Worked example: volume per atom and formation energy of crystals that contain tantalum

The table holds calculated volume per atom and formation energy for 13 crystals that contain tantalum. The method was HSE06, and the program was the unnamed code. The mean atomic mass was worked out from the formula. It is not a result of the calculations.

| crystal | structure | volume per atom (Å³) | formation energy (eV/atom) | mean atomic mass (u) |
|---|---|---|---|---|
| Ti6Ta | I4/mmm | 17.457 | 0.1701 | 67 |
| Ti2Ta | Cmcm | 17.575 | 0.0972 | 92 |
| TaMo3 | Fm-3m | 15.941 | -0.1202 | 117 |
| Ta2WMo | Heusler | 16.600 | -0.1515 | 160 |
| Hf3TaSiC | Aem2 | 16.025 | -0.4396 | 126 |
| TaNbAl6 | P4/mmm | 15.700 | -0.4605 | 54 |
| Ta2V2Si4AsP3 | I4mm | 14.209 | -0.6176 | 62 |
| Ta2NbRuN4 | Pmm2 | 10.625 | -0.7322 | 76 |
| LiTaSe3 | R3c | 21.985 | -0.8776 | 85 |
| Zr3TaC4 | Cmmm | 12.337 | -0.9903 | 63 |
| TaNbN2 | Pmma | 10.472 | -1.2382 | 75 |
| TaNbN2 | Pbcm | 10.476 | -1.2392 | 75 |
| Ba2TaAlO6 | Fm-3m | 12.592 | -3.1060 | 58 |

- The formation energy ranges from -3.1060 eV/atom for Ba2TaAlO6 to 0.1701 eV/atom for Ti6Ta.
- There is a trend. A larger volume per atom tends to go with a higher formation energy.
- Not every pair follows the trend. Take LiTaSe3 and TaMo3, with a volume per atom of 21.985 Å³ and 15.941 Å³. The formation energy values are -0.8776 eV/atom and -0.1202 eV/atom. So the formation energy of LiTaSe3 is lower, against the trend.